The band gap, ionisation energy and electron affinity shown in the table for 15 films with (11-20) faces are not measured but computed, using rSCAN as implemented in GPAW. It should be kept in mind that the geometries come from a prior relaxation with PBEsol.

| crystal | crystal structure | film | band gap (eV) | ionisation energy (eV) | electron affinity (eV) |
|---|---|---|---|---|---|
| CsNbF6(11-20) | R-3 | 4.0 Å | 6.21 | 9.946 | 3.7 |
| ZnHgSeS(11-20) | P3m1 | 8.0 Å | 1.68 | 5.947 | 4.3 |
| Zn3Te2S(11-20) | P3m1 | 4.1 Å | 3.01 | 5.870 | 2.9 |
| GaP(11-20) | wurtzite | 9.6 Å | 1.88 | 5.793 | 3.9 |
| InN(11-20) | wurtzite | 5.3 Å | 0.61 | 5.481 | 4.9 |
| CuCl(11-20) | wurtzite | 9.3 Å | 1.65 | 5.408 | 3.8 |
| CdSnAs2(11-20) | R-3m | 4.0 Å | 1.35 | 5.326 | 4.0 |
| InCuTeS(11-20) | R3m | 4.2 Å | 1.35 | 5.257 | 3.9 |
| SiGe(11-20) | R-3m | 3.9 Å, H-capped | 2.38 | 5.212 | 2.8 |
| Ge(11-20) | P6_3/mmc | 6.0 Å, H-capped | 2.22 | 5.204 | 3.0 |
| In2SbAs(11-20) | P3m1 | 8.9 Å | 1.25 | 5.175 | 3.9 |
| In2CS(11-20) | R3m | 7.6 Å | 0.78 | 5.120 | 4.3 |
| ZnSiCS(11-20) | – | 8 Å, S at the surface | 1.01 | 5.002 | 4.0 |
| CuH(11-20) | wurtzite | 5.7 Å | 1.06 | 4.436 | 3.4 |
| VInC2(11-20) | R3m | 10.2 Å | 0.42 | 4.281 | 3.9 |

Of all the crystals in the table, CsNbF6(11-20) has the highest ionisation energy, at 9.946 eV, whereas VInC2(11-20) has the lowest ionisation energy, at 4.281 eV. If we order the crystals by ionisation energy, we see that those with a higher ionisation energy mostly also have a larger band gap, though not in every case. Compare InN(11-20) with Ge(11-20): InN(11-20) has the higher ionisation energy, 5.481 eV against 5.204 eV, while its band gap of 0.61 eV is smaller than the 2.22 eV of Ge(11-20). A further exception is ZnHgSeS(11-20): its ionisation energy of 5.947 eV is higher than the 5.212 eV of SiGe(11-20), yet its band gap, 1.68 eV, is smaller than that of SiGe(11-20), 2.38 eV.